Density, maximum zone-centre phonon frequency without LO shift and shear modulus across crystals that contain beryllium

Below are density, maximum zone-centre phonon frequency without LO shift and shear modulus of 8 crystals that contain beryllium. None of the values is measured. They were computed in UPET with PET-OMat-S.

| crystal | density (g/cm³) | max. phonon at Γ, no LO shift (cm⁻¹) | shear modulus (GPa) |
|---|---|---|---|
| CsBe4P3 (P4/mmm) | 3.16 | 581 | 38.2 |
| BeCuS2 (P-4m2) | 3.55 | 544 | 30.1 |
| ZnBeTeS (Cm) | 4.59 | 520 | 36.4 |
| Mg2BeCd2HgS6 (Pm) | 4.07 | 519 | 19.9 |
| BeCdHgSe3 (P3m1) | 6.01 | 506 | 16.3 |
| MgBeCd2Se4 (Pmm2) | 4.66 | 457 | 20.0 |
| BeHg2Te3 (Imm2) | 6.98 | 425 | 17.8 |
| BeAu (CsCl type) | 13.17 | 258 | 47.2 |

At the top of the density range is BeAu, with 13.17 g/cm³. At the bottom is CsBe4P3, with 3.16 g/cm³. The trend is negative. A higher density usually comes with a lower maximum zone-centre phonon frequency without LO shift. Not every pair fits. For ZnBeTeS, the density is 4.59 g/cm³, higher than the 4.07 g/cm³ of Mg2BeCd2HgS6. Its maximum zone-centre phonon frequency without LO shift of 520 cm⁻¹ is higher than the 519 cm⁻¹ of Mg2BeCd2HgS6.